For 12 crystals that contain mercury I ran PBEsol calculations in Quantum ESPRESSO. The table shows the resulting formation energies. The mean atomic mass isn't a calculated result. It follows directly from the formula.

```
crystal            formation energy (eV/atom)  mean atomic mass (u)
BeHg2PbTe4 (R3m)                      −0.0846                140.97
Ni2HgSn (P6mm)                        −0.1222                109.17
HgPbTeSe (Pmm2)                       −0.1306                153.59
Hg7Se2S5 (I-4m2)                      −0.1797                123.03
ZnCd4Hg3Te8 (C2)                      −0.2690                133.60
BaHg2Si2Te7 (Pc)                      −0.2915                123.99
HgSn4S5 (I4/mmm)                      −0.3907                 83.57
LiHg (CsCl type)                      −0.4275                103.77
Zn4Hg4Se3S5 (Cm)                      −0.4460                 91.32
AlInHgSe4 (I-4)                       −0.5500                 94.04
Mg5HgTeSe5 (P3m1)                     −0.9633                 70.38
MgZn2HgO4 (Cm)                        −1.4220                 52.46
```

Crystals with a higher mean atomic mass mostly have a higher formation energy as well, though not in every case. One case that doesn't fit is ZnCd4Hg3Te8 compared with Ni2HgSn. The mean atomic mass of ZnCd4Hg3Te8 is 133.60 u and that of Ni2HgSn is 109.17 u, but the formation energy of ZnCd4Hg3Te8 (−0.2690 eV/atom) is lower than the −0.1222 eV/atom of Ni2HgSn. Averaged over the 3 crystals that contain zinc, the formation energy is −0.7123 eV/atom. For the rest it is −0.3489 eV/atom.